## Films with (110) faces that contain oxygen compared by band gap and surface energy

I ran r2SCAN+D3(BJ)-ATM calculations in the unnamed code for 13 films with (110) faces that contain oxygen, and the table collects the resulting band gap and surface energy.

| crystal | crystal structure | film | band gap (eV) | surface energy (J/m²) |
|---|---|---|---|---|
| Bi2SeO6(110) | Ccce | 8.0 Å | 3.1 | 0.405 |
| VO2(110) | P4_2/mnm | 6.4 Å | 0.0 | 0.464 |
| K2O(110) | antifluorite | 11.2 Å | 1.4 | 0.492 |
| Ca2Ge3O8(110) | C2/m | 15.4 Å | 3.8 | 1.124 |
| Mg3Zn2O5(110) | I4/mmm | 8.5 Å | 2.8 | 1.156 |
| GeO2(110) | rutile | 12.5 Å | 2.3 | 1.315 |
| ThSiO4(110) | I4_1/amd | 10.1 Å | 4.7 | 1.377 |
| SnO2(110) | Pbcn | 3.7 Å | 2.3 | 1.448 |
| BSbO4(110) | I4_1/amd | 4.4 Å | 2.1 | 1.486 |
| ZrO2(110) | P2_1/c | 10.9 Å | 4.2 | 1.634 |
| HfSiO4(110) | I4_1/amd | 7.0 Å | 4.9 | 1.654 |
| MoO2(110) | fluorite | 8.7 Å | 0.8 | 1.989 |
| IrO2(110) | Pa-3 | 8.6 Å | 0.0 | 2.488 |

In this table I find no clear connection between the band gap and the surface energy.